### Calculated density of states near the Fermi level, density, Fermi velocity and mean nearest-neighbour distance of crystals of four elements

We calculated the density of states near the Fermi level, density, Fermi velocity and mean nearest-neighbour distance of 15 crystals of four elements with rSCAN, using VASP, and the results are listed below.

| crystal | DOS within 0.2 eV of the Fermi level (states/eV per atom) | density (g/cm³) | mean Fermi velocity (×10⁵ m/s) | mean nearest-neighbour distance (Å) |
|---|---|---|---|---|
| SrGeCO (P3m1) | 0.95 | 4.09 | 2.0 | 2.10 |
| TiNiRuW (F-43m) | 0.94 | 11.65 | 2.3 | 2.63 |
| AlNiCuMo (Pmmm) | 0.96 | 7.86 | 2.7 | 2.61 |
| NbMoSiC (P3m1) | 0.69 | 7.17 | 2.7 | 2.30 |
| TiNiWMo (F-43m) | 1.21 | 11.12 | 2.8 | 2.66 |
| AlCuIrRu (P4mm) | 0.80 | 12.16 | 2.9 | 2.53 |
| NbRuCN (P3m1) | 0.60 | 8.46 | 3.0 | 2.09 |
| HfMoCN (P3m1) | 0.36 | 11.24 | 3.6 | 2.21 |
| ZrHfCN (P3m1) | 0.36 | 9.73 | 4.5 | 2.32 |
| AlBSbAs (P3m1) | 0.18 | 4.63 | 4.6 | 2.33 |
| WMoSiC (P3m1) | 0.32 | 10.65 | 4.6 | 2.28 |
| CuPtIrRu (P4mm) | 0.64 | 16.69 | 4.9 | 2.64 |
| AlAsPN (Pmm2) | 0.19 | 3.91 | 6.3 | 2.08 |
| AlBPN (Pmm2) | 0.16 | 3.10 | 8.5 | 1.78 |
| InCuSnBi (P3m1) | 0.49 | 8.33 | 8.6 | 2.78 |

The density of states near the Fermi level ranges from 0.16 states/eV per atom for AlBPN up to 1.21 states/eV per atom for TiNiWMo. Crystals with a higher density of states near the Fermi level tend to have a lower Fermi velocity, though not in every case. The tendency does not hold for InCuSnBi and AlBSbAs. The density of states near the Fermi level of InCuSnBi is 0.49 states/eV per atom and that of AlBSbAs is 0.18 states/eV per atom, but the Fermi velocity of InCuSnBi (8.6 ×10⁵ m/s) is higher than that of AlBSbAs (4.6 ×10⁵ m/s). The 3 crystals that contain nickel have a mean density of states near the Fermi level of 1.04 states/eV per atom. For the others the mean is 0.48 states/eV per atom.